## Calculated quasiparticle mass enhancement, maximum lasting d-shell moment and maximum instantaneous d-shell moment of crystals of two elements

Calculations with PBEsol+DMFT in w2dynamics gave the quasiparticle mass enhancement, maximum lasting d-shell moment and maximum instantaneous d-shell moment of 14 crystals of two elements. The table below shows the results. Before the calculations, all structures were relaxed with r2SCAN. The calculations assume a paramagnet at 600 K.

```
crystal   structure  mass enhancement  max. lasting moment of a d shell (μB)  max. instantaneous moment of a d shell (μB)
CoCu8        I4/mmm             3.182                                   1.26                                          1.7
Co2B           Fddd             1.780                                   0.46                                          1.5
MoP       rock salt             1.259                                   0.34                                          1.8
TiAl5          R-3c             1.195                                   0.34                                          1.7
VS           I4_1md             1.381                                   0.33                                          1.9
V2Al         I4/mmm             1.348                                   0.28                                          1.9
Au3Rh    Cu3Au type             1.275                                   0.24                                          1.2
CoGe2        I4/mmm             1.290                                   0.16                                          1.4
TaRu3    Cu3Au type             1.194                                   0.14                                          1.5
Ta4Nb          I4/m             1.023                                   0.13                                          1.7
MoGe2        P6_222             1.075                                   0.08                                          1.7
NbB2           R-3m             1.065                                   0.08                                          1.7
AgPd         P4/mmm             1.046                                   0.03                                          0.6
Pd2B         I4/mcm             1.043                                   0.01                                          0.8
```

The quasiparticle mass enhancement ranges from 1.023 for Ta4Nb to 3.182 for CoCu8. Most crystals with a larger maximum lasting d-shell moment also show a larger quasiparticle mass enhancement. TiAl5 and CoGe2 are an exception. TiAl5 has the larger maximum lasting d-shell moment (0.34 μB against 0.16 μB). Yet its quasiparticle mass enhancement is smaller, at 1.195 against 1.290. An additional exception involves MoP and V2Al. MoP has a larger maximum lasting d-shell moment, with 0.34 μB against 0.28 μB for V2Al. Its quasiparticle mass enhancement of 1.259 is nevertheless smaller than the 1.348 of V2Al. The table holds 3 crystals that contain cobalt. The mean quasiparticle mass enhancement is 2.084 for these and 1.173 for the rest.